Calculations with PBEsol in ABINIT 10.8.3 provide the surface energy and density of states near the Fermi level of the 8 films with (0001) faces compiled below.

| crystal | crystal structure | film | surface energy (J/m²) | DOS within 0.2 eV of the Fermi level (states/eV per atom) |
|---|---|---|---|---|
| IrRu2(0001) | CdI2 type | 19.7 Å | 3.2 | 1.10 |
| Rh(0001) | hcp | 10.8 Å | 2.4 | 1.66 |
| Sc(0001) | hcp | 7.6 Å | 1.4 | 2.60 |
| Pt2Si3(0001) | P6_3/mmc | 12.0 Å | 1.3 | 0.30 |
| MgAl2(0001) | CdI2 type | 21.5 Å | 1.1 | 0.43 |
| Ag(0001) | P6_3/mmc | 11.8 Å | 1.0 | 0.28 |
| Li(0001) | R-3m | 14.9 Å | 0.6 | 0.52 |
| Cd(0001) | hcp | 13.2 Å | 0.3 | 0.22 |

- With 2.60 states/eV per atom, Sc(0001) shows the highest density of states near the Fermi level of the crystals listed, whereas Cd(0001) shows the lowest density of states near the Fermi level, 0.22 states/eV per atom.
- A higher surface energy generally goes with a higher density of states near the Fermi level in this set.
- Comparing IrRu2(0001) with Sc(0001) gives a counterexample. The surface energy of IrRu2(0001) (3.2 J/m²) exceeds that of Sc(0001) (1.4 J/m²), while the density of states near the Fermi level of IrRu2(0001) (1.10 states/eV per atom) is lower than that of Sc(0001) (2.60 states/eV per atom).